### Sheets that contain zirconium: calculated minimum direct gap, ionisation energy and electron affinity

Using LDA in Quantum ESPRESSO 7.5, we computed the minimum direct gap, ionisation energy and electron affinity of 12 sheets that contain zirconium. The table summarizes what came out. Before these calculations, all structures had been relaxed with PBE+D3(BJ).

| crystal | form | minimum direct gap (eV) | ionisation energy (eV) | electron affinity (eV) |
|---|---|---|---|---|
| ZrS2 | 5 layers | 1.4 | 6.42 | 5.714 |
| ZrHfS4 | 4 layers | 0.9 | 6.49 | 5.639 |
| ZrSe2 | 2 layers | 1.0 | 5.72 | 5.523 |
| ZrSeS | turned 180°, S over S | 1.1 | 5.98 | 5.522 |
| Zr3HfSe8 | 2 layers | 0.2 | 5.71 | 5.492 |
| ZrHf2S6 | single layer | 1.1 | 6.54 | 5.490 |
| ZrHf3Se4S4 | single layer | 0.6 | 5.97 | 5.444 |
| ZrHfSe4 | 2 layers | 0.2 | 5.68 | 5.439 |
| ZrHf2Se6 | 2 layers | 1.2 | 5.69 | 5.394 |
| ZrNCl | 2 layers | 2.1 | 6.84 | 5.045 |
| ZrBrN | parallel, Br over Zr | 2.0 | 6.42 | 4.922 |
| ZrHfN2Cl2 | single layer | 2.2 | 6.92 | 4.863 |

The highest ionisation energy in the table belongs to ZrHfN2Cl2, and the lowest ionisation energy belongs to ZrHfSe4. In most rows, a larger minimum direct gap is paired with a higher ionisation energy. Treat this as a tendency, not a rule. When ZrHf2Se6 and ZrHfS4 are compared, the tendency is reversed: ZrHf2Se6 has the larger minimum direct gap, 1.2 eV against 0.9 eV, yet its ionisation energy is lower, 5.69 eV against 6.49 eV. The 6 crystals that contain selenium have a mean ionisation energy of 5.79 eV. The others average 6.61 eV.